# Results for crystals of space group P3m1 that contain nitrogen: minimum direct gap and elastic constant C11

The table lists the minimum direct gap and elastic constant C11 of 10 crystals of space group P3m1 that contain nitrogen, calculated with r2SCAN in VASP.

```
crystal   minimum direct gap (eV)  C11 (GPa)
Al3P2N                        0.6     176.84
Al2PN                         0.2     210.56
Ga2InN3                       0.8     296.78
ScGa2N3                       2.4     299.79
YScGaN3                       2.2     301.59
MgTiN2                        2.1     314.36
AlBAsN                        0.8     357.78
YScInN3                       2.4     361.45
AlSiCN                        4.8     471.51
ScAlGaN3                      2.4     483.23
```

The minimum direct gap and the elastic constant C11 tend to rise together, with a larger minimum direct gap usually accompanied by a higher elastic constant C11. One departure from this is found for ScGa2N3 compared with AlBAsN. The minimum direct gap is larger for ScGa2N3 (2.4 eV against 0.8 eV), but the elastic constant C11 is lower (299.79 GPa against 357.78 GPa). The highest elastic constant C11 in the table is found for ScAlGaN3 (483.23 GPa), the lowest for Al3P2N (176.84 GPa).

It should be kept in mind that some of these crystals are known only from calculations. Whether all of them can be made is not shown here.